The table lists the minimum optical phonon frequency, mean nearest-neighbour distance and maximum zone-centre phonon frequency without LO shift of 8 crystals of three elements, calculated with SevenNet-l3i5 in SevenNet.

\begin{tabular}{lrrrr}
\hline
crystal & structure & min. optical phonon at Γ (cm⁻¹) & mean nearest-neighbour distance (Å) & max. phonon at Γ, no LO shift (cm⁻¹) \\
\hline
TiC2O6 & C2 & 82.27 & 1.427 & 1097 \\
WMoO6 & Pmm2 & -179.50 & 1.854 & 925 \\
ScGaO3 & R32 & 155.52 & 2.014 & 630 \\
TiMo5N6 & P-3m1 & -159.79 & 2.159 & 579 \\
YAg2P2 & I4/mmm & -44.25 & 2.563 & 335 \\
Cu3SbS4 & I-42m & 59.88 & 2.324 & 306 \\
MnNi2Si & Heusler & 136.74 & 2.461 & 234 \\
Ga4Sb3As & Amm2 & 43.81 & 2.580 & 196 \\
\hline
\end{tabular}

The mean nearest-neighbour distance ranges from 1.427 Å for TiC2O6 to 2.580 Å for Ga4Sb3As. In this table, the maximum zone-centre phonon frequency without LO shift tends to fall as the mean nearest-neighbour distance rises. Against this tendency, YAg2P2 combines a larger mean nearest-neighbour distance than Cu3SbS4 (2.563 Å against 2.324 Å) with a maximum zone-centre phonon frequency without LO shift that is higher (335 cm⁻¹ against 306 cm⁻¹). Entries with a negative sign represent imaginary phonon frequencies. Their presence means the structure, in this form, is not dynamically stable.